## Values of density, volume per atom and density of states near the Fermi level obtained for crystals that contain zinc

This section records the density, volume per atom and density of states near the Fermi level calculated for 12 crystals that contain zinc. All values came from PBEsol calculations carried out in CP2K.

| crystal | structure | density (g/cm³) | volume per atom (Å³) | DOS within 0.2 eV of the Fermi level (states/eV per atom) |
|---|---|---|---|---|
| Ca2ZnGe3H2 | Pm | 4.34 | 17.46 | 0.04 |
| Mg2ZnAs2 | I4/mmm | 3.72 | 23.53 | 0.20 |
| Zn2Ni6C | Fm-3m | 8.71 | 10.48 | 0.22 |
| Ba2ZnWS6 | Fm-3m | 5.32 | 22.35 | 0.22 |
| ZnAu | CsCl type | 14.22 | 15.32 | 0.23 |
| Mg2ZnPd | P4/mmm | 5.57 | 16.44 | 0.29 |
| ZnInNiSb | P3m1 | 7.81 | 19.18 | 0.37 |
| ZnWO3 | R-3c | 9.42 | 10.47 | 0.38 |
| ZnNi2Ge | Heusler | 8.85 | 11.98 | 0.49 |
| ZnCuSe2 | Pmc2_1 | 5.58 | 21.32 | 0.57 |
| Zr4ZnPt | C2/m | 8.84 | 19.58 | 0.70 |
| Ti2ZnPt | P4/mmm | 9.73 | 15.20 | 0.98 |

On the whole, where the volume per atom was larger, the density was lower. This tendency did not hold for ZnAu and Zn2Ni6C. Although ZnAu had the larger volume per atom (15.32 Å³ against 10.48 Å³), its density of 14.22 g/cm³ was higher than the 8.71 g/cm³ of Zn2Ni6C.

Since density is the mean atomic mass divided by the volume per atom, the heavier atoms of ZnAu (131.18 u, compared with 54.99 u for Zn2Ni6C) accounted for its greater density, although its atoms occupied more room. The tendency was likewise broken by ZnCuSe2 relative to Ca2ZnGe3H2. With 21.32 Å³, the volume per atom of ZnCuSe2 was larger than the 17.46 Å³ of Ca2ZnGe3H2, whereas the density of ZnCuSe2 was higher, at 5.58 g/cm³ compared with 4.34 g/cm³. Although each atom of ZnCuSe2 took up more volume, ZnCuSe2 was denser than Ca2ZnGe3H2. This was because its average atomic mass, 71.72 u, was higher than that of Ca2ZnGe3H2, 45.68 u. The crystals ZnAu and Ti2ZnPt had nearly the same volume per atom (15.32 Å³ and 15.20 Å³) but clearly different values of density (14.22 g/cm³ and 9.73 g/cm³). The volume per atom ranged from 10.47 Å³ for ZnWO3 to 23.53 Å³ for Mg2ZnAs2.